Below are the formation energy, volume per atom and density of states near the Fermi level for 9 crystals that contain selenium. All values were calculated with rev-vdW-DF2 using Quantum ESPRESSO 7.5.

| crystal | formation energy (eV/atom) | volume per atom (Å³) | DOS within 0.2 eV of the Fermi level (states/eV per atom) |
|---|---|---|---|
| TaMoSeS3 (P3m1) | −1.0246 | 19.3 | 0.4 |
| NbPtSe2S2 (P3m1) | −0.6992 | 20.5 | 0.4 |
| NbSnSe3S (P3m1) | −0.5145 | 22.7 | 0.6 |
| NbMoSnSe6 (P3m1) | −0.4630 | 22.7 | 0.4 |
| Al3AsSeS2 (Cm) | −0.4217 | 20.8 | 0.4 |
| PtMoSe4 (P2/m) | −0.2636 | 21.2 | 0.6 |
| GeSe (NiAs type) | −0.1813 | 22.9 | 0.1 |
| GeSe2 (CdI2 type) | −0.1174 | 23.0 | 0.3 |
| Hg2SeS (Amm2) | −0.0011 | 23.7 | 0.4 |

A larger volume per atom mostly goes with a higher formation energy in this table. The tendency does not hold for NbSnSe3S and Al3AsSeS2: NbSnSe3S has the larger volume per atom, 22.7 Å³ against 20.8 Å³, but a lower formation energy, −0.5145 eV/atom against −0.4217 eV/atom. The 5 crystals that contain sulfur have a mean formation energy of −0.5322 eV/atom. For the others, the mean is −0.2563 eV/atom.